**Formation energy, density of states near the Fermi level and volume per atom of crystals of space group Fm-3m that contain molybdenum**

We calculated the formation energy, density of states near the Fermi level and volume per atom of 7 crystals of space group Fm-3m that contain molybdenum. The method was PBEsol, and the runs were done in GPAW 26.7.0.

```
crystal   formation energy (eV/atom)  DOS within 0.2 eV of the Fermi level (states/eV per atom)  volume per atom (Å³)
Ag3Mo                          0.645                                                       1.14                16.353
Nb3Mo                         −0.063                                                       1.03                16.797
AlMo3                          0.010                                                       0.82                15.068
Ga7Mo                          0.053                                                       0.70                16.030
W3Mo                          −0.007                                                       0.52                15.597
Ba2WMoO6                      −2.491                                                       0.36                13.047
Zn7Mo                         −0.013                                                       0.30                14.036
```

In the table, Nb3Mo has the largest volume per atom. That value is 16.797 Å³. At the other end sits Ba2WMoO6, with 13.047 Å³. The volume per atom and the density of states near the Fermi level tend to move together. A larger volume per atom usually comes with a higher density of states near the Fermi level. There can be exceptions. Compare Nb3Mo with Ag3Mo. The volume per atom is 16.797 Å³ for Nb3Mo and 16.353 Å³ for Ag3Mo. The density of states near the Fermi level is 1.03 states/eV per atom for Nb3Mo and 1.14 states/eV per atom for Ag3Mo. So here the trend breaks, since the density of states near the Fermi level of Nb3Mo is lower.